**Volume per atom, density of states near the Fermi level and formation energy for a set of crystals of two elements**

For 14 crystals of two elements we computed the volume per atom, density of states near the Fermi level and formation energy at the PBEsol level in the unnamed plane-wave code. The results are given in the following table.

```
crystal     structure  volume per atom (Å³)  DOS within 0.2 eV of the Fermi level (states/eV per atom)  formation energy (eV/atom)
ZrTa        CsCl type                19.576                                                        1.9                       0.198
ZrTa             Cmmm                19.438                                                        1.6                       0.145
LiPd7           Fm-3m                14.242                                                        1.5                      -0.150
RhMo3           P-6m2                14.947                                                        1.0                       0.146
TiP         NiAs type                15.332                                                        0.7                      -1.222
ThSi2        I4_1/amd                19.980                                                        0.7                      -0.676
TaSn2          I4/mcm                21.797                                                        0.6                      -0.063
Au5Sn           F-43m                19.144                                                        0.6                       0.078
Ag4Te3           R-3m                23.456                                                        0.5                       0.023
BeCu2     cubic Laves                11.690                                                        0.5                       0.344
AlIn3          P4/mmm                23.363                                                        0.5                       0.082
Hg3As2          Pn-3m                26.444                                                        0.5                       0.305
Ga2Pt    antifluorite                17.271                                                        0.4                      -0.581
Al7Cu            Cmmm                15.446                                                        0.3                      -0.017
```

Of all the crystals listed, Hg3As2 has the largest volume per atom at 26.444 Å³, while BeCu2 has the smallest at 11.690 Å³. The volume per atom and the density of states near the Fermi level appear unrelated in this table, at least in any clear way. For ZrTa (Cmmm) the volume per atom is 19.438 Å³ and for Au5Sn it is 19.144 Å³, which is nearly the same. The densities of states near the Fermi level differ clearly, though, at 1.6 states/eV per atom and 0.6 states/eV per atom.